### Density and formation energy across crystals of space group P4/mmm

For 9 crystals of space group P4/mmm, the density and formation energy were calculated with r2SCAN using the unnamed plane-wave code, and the results are collected below.

| crystal | density (g/cm³) | formation energy (eV/atom) |
|---|---|---|
| AgPd2Sn | 10.81 | -0.32 |
| ZrHfAsC | 8.95 | -0.72 |
| Al4Ni3Ru | 6.58 | -0.72 |
| ScRuBi2O6 | 8.60 | -1.55 |
| Cs2PtCl4 | 3.83 | -1.62 |
| Sr2MgTeO6 | 5.53 | -2.30 |
| Ca2GaSbO6 | 5.16 | -2.37 |
| SrZrTi2O6 | 5.33 | -3.05 |
| Sr2ZrHfO6 | 6.36 | -3.58 |

The formation energy ranges from -3.58 eV/atom for Sr2ZrHfO6 up to -0.32 eV/atom for AgPd2Sn. As a rule, the formation energy and the density go up together here, though not in every case. Cs2PtCl4 and Sr2ZrHfO6 go against this: Cs2PtCl4 has a formation energy of -1.62 eV/atom and Sr2ZrHfO6 one of -3.58 eV/atom, but the density is 3.83 g/cm³ for Cs2PtCl4 and 6.36 g/cm³ for Sr2ZrHfO6, so that of Cs2PtCl4 is lower. Splitting the table helps here: 3 crystals contain strontium, with a mean formation energy of -2.98 eV/atom, against -1.22 eV/atom for the others.

Not every crystal here has necessarily been made. Calculations like these cannot tell which ones can be, and some exist only on paper.